### Table of formation energy, Young's modulus and bulk modulus: crystals that contain titanium

The table below gives the formation energy, Young's modulus and bulk modulus of 19 crystals that contain titanium. All values were calculated with MACE-MPA-0 in MACE 0.3.16.

| crystal | formation energy (eV/atom) | Young's modulus (GPa) | bulk modulus (GPa) |
|---|---|---|---|
| YTiSO6 (P312) | -2.343 | 170.2 | 143 |
| TiMo3C4 (P-6m2) | -0.113 | 354.8 | 372 |
| Ti2SN2 (Cmc2_1) | -1.281 | 40.5 | 21 |
| HfTiAl4C5 (R3m) | -0.391 | 281.6 | 204 |
| Ti2MnCN2 (P3m1) | -1.061 | 338.0 | 172 |
| HfTi3NbN5 (Imm2) | -1.622 | 328.4 | 256 |
| TiMo3CN3 (P3m1) | -0.508 | 391.5 | 347 |
| Ti7VC4 (R3m) | -0.641 | 158.9 | 135 |
| TiV2C2 (R-3m) | -0.651 | 331.1 | 263 |
| BaTiO3 (R3m) | -3.232 | 126.9 | 103 |
| Zr2TiTa5Si4 (Cmm2) | -0.618 | 250.1 | 185 |
| Ti2NbCo8Cu (Pmm2) | -0.172 | 194.5 | 200 |
| TiMo3C3N (P3m1) | -0.176 | 310.4 | 330 |
| TiCrH (Amm2) | -0.059 | 151.0 | 154 |
| TiSiGe2O8 (Cmmm) | -2.349 | 343.2 | 219 |
| TiNbAl3Co3 (R-3m) | -0.237 | 163.9 | 140 |
| Zr4Ti3TaSi8 (Pm) | -0.804 | 243.6 | 155 |
| HfTiTa2O8 (I4/mmm) | -2.977 | 202.8 | 260 |
| TiAl3Ir2 (P-3m1) | -0.491 | 158.2 | 145 |

For this set of crystals, the formation energy and the bulk modulus appear to vary independently of each other. The 4 crystals that contain oxygen have a mean formation energy of -2.725 eV/atom. For the others, the mean is -0.588 eV/atom.